The band gap on the k-point mesh and formation energy of 11 crystals that contain manganese in this table come from PBE+U calculations in VASP. Gaps under 0.1 eV are given as zero.

```
crystal,gap on the k-point mesh (eV),formation energy (eV/atom)
Rb2K4Mn2O5 (P4_2/mnm),0.70,-1.524
Mn4CdCo3O12 (Im-3),0.00,-1.594
K2Mn4O9 (P4_2/m),0.40,-1.624
Mn7ZnO12 (R-3),0.00,-1.854
MnTeO3F (P2_1/c),0.87,-1.960
Mn2Sn4O9F2 (C2/m),0.74,-2.039
Li2Mn2SnO6 (Cmce),2.23,-2.102
Mn3AsO4F3 (R3),2.55,-2.251
Lu2Mn2BiO7 (Cmc2_1),0.00,-2.729
La2MnIrO6 (P2_1/c),0.00,-2.738
CaMnSiO5 (C2/c),0.77,-2.823
```

Of all crystals here, Rb2K4Mn2O5 has the highest formation energy and CaMnSiO5 the lowest. Sorting by the formation energy leaves the band gap on the k-point mesh without a clear pattern.